### Young's modulus, elastic constant C11 and minimum direct gap of crystals that contain oxygen

For 12 crystals that contain oxygen, the Young's modulus, elastic constant C11 and minimum direct gap listed here come from calculations with PBE+D3(BJ), carried out in the unnamed plane-wave code.

| crystal | Young's modulus (GPa) | C11 (GPa) | minimum direct gap (eV) |
|---|---|---|---|
| Mg2SiSnO6 (R3) | 240.5 | 346 | 3.6 |
| ZnH2O2 (P-3m1) | 82.5 | 145 | 2.8 |
| Nb2Mo2O11 (R-3m) | 68.9 | 145 | 2.2 |
| PbO (P4/nmm) | 31.0 | 65 | 2.2 |
| SnSb2O6 (R3) | 46.1 | 72 | 2.0 |
| LaBiI2O2 (P4mm) | 51.8 | 101 | 1.9 |
| WMoO4 (P-6m2) | 147.3 | 505 | 1.3 |
| TiBiO3 (R-3) | 60.4 | 79 | 0.8 |
| LaBiTe2O (P4/nmm) | 52.7 | 106 | 0.8 |
| V2Mo2O11 (R-3m) | 80.1 | 166 | 0.7 |
| ZnO (zinc blende) | 105.4 | 161 | 0.7 |
| CeSO (P3m1) | 62.2 | 154 | 0.4 |

- PbO has the lowest elastic constant C11 in the table (65 GPa), and WMoO4 the highest (505 GPa).
- There is a general trend linking the two properties. Crystals whose Young's modulus is higher mostly have an elastic constant C11 that is higher too.
- The comparison between ZnH2O2 and CeSO breaks the pattern. The Young's modulus is 82.5 GPa for ZnH2O2 and 62.2 GPa for CeSO, but the elastic constant C11 of ZnH2O2, 145 GPa, is lower than the 154 GPa found for CeSO.
- Averaged over the 3 crystals that contain molybdenum, the elastic constant C11 comes to 272 GPa. The remaining crystals average 137 GPa.